## Calculated change in volume per atom and maximum atomic spin moment of point defects in crystals that contain sulfur

The table below lists the change in volume per atom and maximum atomic spin moment of 12 point defects in crystals that contain sulfur. All values were calculated with r2SCAN in the unnamed code.

| crystal | crystal structure | defect | change in volume (%) | max. spin moment of an atom (μB) |
|---|---|---|---|---|
| CdS | wurtzite | Fe-doped, cell of 36 atoms | -1.371 | 3.45 |
| ZnS | R3m | Co-doped, cell of 30 atoms | -0.311 | 2.43 |
| SnS | Pnma | Ni-doped, cell of 32 atoms | -0.747 | 1.33 |
| CuInS2 | I-42d | Nb-doped, cell of 32 atoms | -0.561 | 1.22 |
| FePS | P2_1/c | 25% Si | 1.890 | 1.18 |
| Hg3S2Cl2 | I2_13 | 12.5% Se | 0.693 | 0.54 |
| BeS | zinc blende | Si-doped, cell of 54 atoms | 0.846 | 0.50 |
| CuSbS2 | Pnma | W-doped, cell of 32 atoms | -0.275 | 0.48 |
| Lu4S5O | C2 | 5% As | 0.710 | 0.39 |
| Cu2SiS3 | Cmc2_1 | Cd-doped, cell of 36 atoms | 2.540 | 0.21 |
| La4MgS6O | P6_3mc | Bi-doped, cell of 48 atoms | 1.359 | 0.17 |
| PtS | P4_2/mmc | Si-doped, cell of 32 atoms | 0.274 | 0.17 |

Crystals with a larger change in volume per atom tend to have a smaller maximum atomic spin moment. FePS with 25% Si and Si-doped PtS go against this tendency: FePS with 25% Si has the larger change in volume per atom (1.890 % against 0.274 %), yet its maximum atomic spin moment is larger, 1.18 μB against 0.17 μB.